We report here the density of states near the Fermi level, electron mean free path at 300 K and product of resistivity and mean free path of 9 crystals of space group Cmmm, each calculated with PBEsol in the unnamed code.

| crystal | DOS within 0.2 eV of the Fermi level (states/eV per atom) | electron mean free path at 300 K (nm) | resistivity × mean free path (×10⁻¹⁶ Ω m²) |
|---|---|---|---|
| Cu3Ag | 0.3 | 33.98 | 7.462 |
| Al3Cu | 0.3 | 14.46 | 6.723 |
| TaNbMo4 | 0.4 | 21.26 | 8.672 |
| RuW | 0.5 | 11.53 | 11.787 |
| WMo | 0.5 | 14.97 | 6.928 |
| NbMo | 0.6 | 14.47 | 6.329 |
| CuRuMo2 | 0.7 | 5.80 | 7.614 |
| Nb3Au | 0.7 | 6.79 | 9.290 |
| CuPt3 | 0.8 | 11.74 | 5.899 |

The electron mean free path at 300 K hardly distinguishes Al3Cu (14.46 nm) from NbMo (14.47 nm), but the density of states near the Fermi level does, at 0.3 states/eV per atom and 0.6 states/eV per atom. Across the table, electron mean free path at 300 K and density of states near the Fermi level broadly move in opposite directions. For WMo and Al3Cu, the trend does not hold: the electron mean free path at 300 K is 14.97 nm for WMo and 14.46 nm for Al3Cu, whereas the density of states near the Fermi level is 0.5 states/eV per atom and 0.3 states/eV per atom, respectively, so the density of states near the Fermi level of WMo is higher.